Using PET-OMAD-S in UPET 0.3.1, Debye temperature and heat capacity at 300 K were calculated for 14 crystals of three elements, and the table gives the results.

| crystal | structure | elastic Debye temperature (K) | isobaric heat capacity at 300 K (J/(K·mol of atoms)) |
|---|---|---|---|
| AlBO3 | R-3c | 1007.51 | 14.49 |
| InBO3 | R-3c | 557.71 | 16.29 |
| RuSiO4 | I4_1md | 770.05 | 16.47 |
| ScIn3N4 | Pm-3m | 542.48 | 21.19 |
| FeAsS | P2_1/c | 566.31 | 21.48 |
| RuMoSi | half-Heusler | 412.49 | 22.56 |
| LaRh2Si2 | I4/mmm | 398.96 | 22.72 |
| VFeSb | half-Heusler | 312.23 | 23.05 |
| NbFeSb | half-Heusler | 368.13 | 23.37 |
| CaClF | P4/nmm | 400.20 | 23.56 |
| HfAlPd2 | P6_3/mmc | 302.68 | 23.74 |
| GaIn3As4 | P-4m2 | 239.02 | 23.86 |
| ZrPdSn | half-Heusler | 297.85 | 24.17 |
| YCu2Sn | Heusler | 263.93 | 24.92 |

In most cases, the heat capacity at 300 K is lower where the Debye temperature is higher. Against the trend, the heat capacity at 300 K of CaClF (23.56 J/(K·mol of atoms)) is higher than that of VFeSb (23.05 J/(K·mol of atoms)), even though the Debye temperature of CaClF is higher, 400.20 K against 312.23 K. The Debye temperature is highest for AlBO3 (1007.51 K) and lowest for GaIn3As4 (239.02 K). Taking the 3 crystals that contain oxygen as one group, their mean Debye temperature is 778.42 K, against 373.12 K for the rest.